The following effective hole mass and band gap of 7 crystals that contain tellurium were calculated with VASP 6.6.1 at the RPBE+D3 level.

```
crystal       structure  hole mass (mₑ)  band gap (eV)
BiSbTe2Se           R3m           0.249           0.48
BiSbTeSe2           R3m           0.261           0.54
Bi2TeSeS             Pm           0.276           0.58
Mg2Zn4Te3Se3       P3m1           0.297           0.80
MgZn2CdTe4           Pm           0.285           1.13
Al2TeSe             R3m           0.395           1.16
AlGaCdTe4           I-4           0.289           1.49
```

- Where the effective hole mass is larger, the band gap is mostly larger too.
- The tendency does not hold for Mg2Zn4Te3Se3 and MgZn2CdTe4. With a larger effective hole mass (0.297 mₑ against 0.285 mₑ), Mg2Zn4Te3Se3 still has a smaller band gap (0.80 eV against 1.13 eV).
- The effective hole masses span 0.249 mₑ (BiSbTe2Se) to 0.395 mₑ (Al2TeSe).
- Averaged over the 3 crystals that contain bismuth, the effective hole mass is 0.262 mₑ, compared with 0.317 mₑ for the rest.

RPBE+D3 usually gives band gaps below the measured values. These results do not tell whether each crystal can be prepared, and some of the structures exist only on paper.